# Calculated formation energy, mean nearest-neighbour distance and density for crystals that contain barium

The table lists formation energy, mean nearest-neighbour distance and density for 13 crystals that contain barium. All values were calculated with MACE-MPA-0 in MACE.

| crystal | structure | formation energy (eV/atom) | mean nearest-neighbour distance (Å) | density (g/cm³) |
|---|---|---|---|---|
| BaTi3Pb2O9 | P3m1 | -2.7182 | 2.023 | 7.076 |
| BaCaTi2O6 | Fm-3m | -3.2099 | 2.147 | 4.918 |
| Ba2ZrHfAg4O8 | P-1 | -2.1066 | 2.149 | 6.117 |
| BaSr2CaZr4O12 | Imm2 | -3.3406 | 2.172 | 5.031 |
| Ba3Hf2TiO9 | P-3m1 | -3.4210 | 2.221 | 7.457 |
| BaZnSeO | Pm | -1.7096 | 2.280 | 5.295 |
| Ba2CuBrO2 | R-3m | -2.1741 | 2.363 | 4.580 |
| BaMnS3 | P6_3/mmc | -1.2123 | 2.550 | 4.341 |
| BaRh2As2 | I4/mmm | -0.8290 | 2.681 | 7.333 |
| Ba3CaP2O | P4/mmm | -1.3026 | 2.722 | 3.627 |
| BaCa3Sb2O | I4mm | -1.6663 | 2.806 | 4.281 |
| BaCd2As2 | P-3m1 | -0.6438 | 2.895 | 6.002 |
| Ba3La2Bi3 | P-4m2 | -0.6093 | 3.505 | 6.349 |

Mean nearest-neighbour distance and formation energy tend to rise together. Where the mean nearest-neighbour distance is larger, the formation energy is mostly higher. Ba3Hf2TiO9 goes against this: its mean nearest-neighbour distance is larger than that of BaTi3Pb2O9 (2.221 Å against 2.023 Å), yet its formation energy is lower (-3.4210 eV/atom against -2.7182 eV/atom).

A further case runs against the trend. BaCa3Sb2O has a larger mean nearest-neighbour distance than BaMnS3 (2.806 Å and 2.550 Å). Even so, the formation energy of BaCa3Sb2O is lower than that of BaMnS3 (-1.6663 eV/atom and -1.2123 eV/atom). Split the table by whether the crystals contain oxygen. The 9 that do have a mean formation energy of -2.4054 eV/atom. The others average -0.8236 eV/atom. Makeability is not shown here. Some entries are crystals that exist only on paper.